The following table gives maximum shift of a host atom and outward shift of the neighbours for 10 germanium vacancies. Each value is a calculated one. The method is MACE-MPA-0, and the program is MACE 0.3.16.

```
crystal,crystal structure,defect,max. shift of a host atom (Å),mean outward shift of neighbours (Å)
Si4GeC3,Amm2,"Ge vacancy, cell of 31 atoms",0.45,-0.4
Si4Ge5Sn,Imm2,"Ge vacancy (next to 4 Si), cell of 29 atoms",2.26,-0.6
Si3Ge4Sn,Amm2,"Ge vacancy (next to 4 Si), −2% biaxial strain in the (001) plane, cell of 31 atoms",0.24,-0.2
Pt2SiGe,Pmc2_1,"Ge vacancy, cell of 31 atoms",0.16,-0.1
SiGe3O8,Immm,"Ge vacancy (site 1 of 2), cell of 35 atoms",0.12,0.1
SiGe7,P-43m,"Ge vacancy (next to 4 Ge), cell of 63 atoms",0.34,-0.3
Si8Ge3Sn,P3m1,"Ge vacancy (site 1 of 3), cell of 35 atoms",0.32,-0.3
SiGeSn,P3m1,"Ge vacancy (next to 3 Ge and 1 Si), cell of 35 atoms",0.52,-0.3
SiGe3,Cm,"Ge vacancy (site 9 of 9), cell of 35 atoms",0.29,-0.2
HfSiGe2O8,P2,"Ge vacancy (site 2 of 2), cell of 23 atoms",0.25,0.1
```

Crystals with a larger maximum shift of a host atom mostly have a smaller outward shift of the neighbours. An exception is the Ge vacancy in HfSiGe2O8. Its maximum shift of a host atom of 0.25 Å is larger than the 0.16 Å of the Ge vacancy in Pt2SiGe. Its outward shift of the neighbours of 0.1 Å is larger than the -0.1 Å of the Ge vacancy in Pt2SiGe. We can split the table in two. The 4 crystals that contain tin average 0.83 Å in maximum shift of a host atom. The others average 0.27 Å. In this table, the maximum shift of a host atom of the Ge vacancy in Si4Ge5Sn is the largest, at 2.26 Å. That of the Ge vacancy in SiGe3O8 is the smallest, at 0.12 Å.